The table lists 12 crystals of space group Amm2 with their net spin moment per atom and formation energy. All values come from PBE+U calculations run in VASP 6.6.1.

| crystal | net moment per atom (μB) | formation energy (eV/atom) |
|---|---|---|
| ZnNi7O8 | 0.125 | -1.16 |
| Eu3Ga6Co7Ni2 | 0.893 | -0.22 |
| TaNbCr2O8 | 0.000 | -2.83 |
| Cs3CrCuO4 | 0.333 | -1.50 |
| Rb4Mn3CuF12 | 0.200 | -2.86 |
| Rb4FeCu3F12 | 0.201 | -2.48 |
| Ba5Cr4MoO15 | 0.178 | -2.62 |
| CdNi7O8 | 0.125 | -1.08 |
| Ca4ZrMn3O12 | 0.146 | -2.72 |
| V9FeO15F5 | 0.600 | -2.57 |
| Sr6VMn3O14 | 0.127 | -2.72 |
| SrV2PbO6 | 0.000 | -2.50 |

Compare ZnNi7O8 and Sr6VMn3O14. Their net spin moment per atom is nearly the same, 0.125 μB and 0.127 μB. Their formation energy is clearly different, -1.16 eV/atom and -2.72 eV/atom. Sorting by net spin moment per atom does not sort the formation energy. The two look unrelated in this set of crystals. Now split the table. 9 crystals contain oxygen. Their mean net spin moment per atom is 0.182 μB. The others average 0.431 μB.